Computed values of mean nearest-neighbour distance and formation energy: crystals that contain scandium

This table contains calculated mean nearest-neighbour distance and formation energy for 11 crystals that contain scandium. Method: LDA. Program: GPAW.

| crystal | structure | mean nearest-neighbour distance (Å) | formation energy (eV/atom) |
|---|---|---|---|
| Sc2Ti2O7 | C2/m | 1.86 | -3.62 |
| ScAl2BiO6 | I-42m | 1.95 | -2.93 |
| ScGaN2 | P3m1 | 1.99 | -1.28 |
| YScO3 | R-3c | 2.07 | -3.86 |
| Ca2ScTaO6 | Fm-3m | 2.12 | -3.44 |
| ScAlN2 | P4/mmm | 2.13 | -1.78 |
| ScZrCo4Si4 | Cmmm | 2.33 | -0.91 |
| Sc3AgN | Pm-3m | 2.34 | -1.09 |
| MgScAg2 | Heusler | 2.84 | -0.33 |
| Mg4Sc | I4/m | 3.03 | 0.03 |
| LuMg3Sc2 | P-3m1 | 3.05 | -0.02 |

Crystals with a larger mean nearest-neighbour distance tend to have a higher formation energy. The tendency does not hold in every case. Compare YScO3 and ScAl2BiO6: the former has the larger mean nearest-neighbour distance (2.07 Å against 1.95 Å), but its formation energy is lower (-3.86 eV/atom against -2.93 eV/atom). Sc2Ti2O7 has the smallest mean nearest-neighbour distance in the table, at 1.86 Å. The largest mean nearest-neighbour distance, 3.05 Å, is found for LuMg3Sc2.